### Single layers: electron affinity, band gap and energy above the bulk

The table lists electron affinity, band gap and energy above the bulk for 7 single layers, calculated with rVV10 in the unnamed plane-wave code.

```
crystal	electron affinity (eV)	band gap (eV)	energy above the bulk (J/m²)
SbS2	3.61	1.31	0.56
SnS	3.24	1.54	0.55
BiSe2	4.43	1.06	0.51
WSe2	3.70	1.52	0.46
ZrSeS	5.29	0.81	0.37
SiSbTe3	4.15	1.04	0.37
InSe	4.77	1.31	0.31
```

In most cases a crystal with a larger electron affinity has a lower energy above the bulk. Compared with SnS, SbS2 has the larger electron affinity (3.61 eV against 3.24 eV), yet its energy above the bulk of 0.56 J/m² is higher than the 0.55 J/m² of SnS. The electron affinity is largest for ZrSeS (5.29 eV) and smallest for SnS (3.24 eV). Averaged over the 4 crystals that contain selenium, the electron affinity is 4.55 eV. Over the others it is 3.67 eV.